Listed below are 13 point defects in crystals that contain copper together with their substitution energy and density of states near the Fermi level. All values were calculated with PBE using GPAW.

| crystal | crystal structure | defect | substitution energy (eV) | DOS within 0.4 eV of the Fermi level (states/eV per atom) |
|---|---|---|---|---|
| TaCuS2 | P6_3mc | Hf-doped, cell of 32 atoms | -1.11 | 0.10 |
| ZrCdCu2 | Heusler | Pd-doped, cell of 32 atoms | -0.71 | 0.44 |
| CuS2 | Pa-3 | Ni-doped, cell of 24 atoms | -0.60 | 0.48 |
| TaAl5CuW | P4/mmm | Zn-doped, cell of 32 atoms | -0.55 | 0.30 |
| Zr3Cu4Si2 | P-62m | As-doped, cell of 27 atoms | -0.22 | 0.42 |
| Al3NiCu | P3m1 | Pd-doped, cell of 45 atoms | -0.21 | 0.21 |
| CuAgAs2Te2 | Pmn2_1 | Br-doped, cell of 24 atoms | -0.03 | 0.30 |
| SrCu2Sb2 | Cmme | Ag-doped, cell of 30 atoms | 0.16 | 0.28 |
| MgCu2 | cubic Laves | Ag-doped, cell of 24 atoms | 0.23 | 0.38 |
| Al5CuW2 | Cmmm | Li-doped, +1.6% biaxial strain in the (110) plane, cell of 32 atoms | 0.25 | 0.19 |
| ScCu2 | I4/mmm | Li-doped, cell of 27 atoms | 0.54 | 0.42 |
| Al2Cu | I4/mcm | Cd-doped, cell of 24 atoms | 0.65 | 0.36 |
| AlCu3 | Cu3Au type | Cd-doped, cell of 32 atoms | 0.85 | 0.30 |

When the density of states near the Fermi level and the substitution energy are compared across the table, no consistent relation is found. Among the listed crystals, the density of states near the Fermi level is highest for Ni-doped CuS2, at 0.48 states/eV per atom, and lowest for Hf-doped TaCuS2, at 0.10 states/eV per atom. Only neutral defects are considered, and atoms are taken to be exchanged with the pure elements in the energies given.